I used SIESTA 5.4.2 with RPBE to calculate the net spin moment per atom and work function of the 11 films that contain cobalt in this table. The geometries come from an earlier relaxation with PBEsol.

\begin{tabular}{lrrrr}
\hline
crystal & crystal structure & film & net moment per atom (μB) & work function (eV) \\
\hline
Fe2Co(010) & Fmmm & 9.9 Å & 2.326 & 4.5 \\
FeCo(010) & Cmmm & 16.0 Å & 2.217 & 4.5 \\
Mn2Fe2Co(100) & C2/m & 17.2 Å & 1.995 & 3.5 \\
Co4Rh(110) & I4/m & 11.9 Å & 1.576 & 3.8 \\
CoIr(001) & C2/m & 4.3 Å & 1.253 & 4.7 \\
CoNiCu(11-20) & P3m1 & 4.9 Å & 0.818 & 4.0 \\
CoNiRu(001) & P2\_1/m & 12.3 Å & 0.724 & 4.9 \\
CoRh4(311) & – & 11 Å, Co at the surface & 0.503 & 4.0 \\
CoCu5(001) & P2/m & 6.2 Å & 0.249 & 4.7 \\
AlCo(001) & – & 12 Å, Al at the surface & 0.230 & 4.1 \\
CoMoSi(110) & half-Heusler & 9.7 Å & 0.001 & 4.4 \\
\hline
\end{tabular}

The net spin moment per atom and the work function do not appear to be related in any clear way here. CoNiRu(001) has the largest work function in the table, 4.9 eV, and Mn2Fe2Co(100) has the smallest work function, 3.5 eV.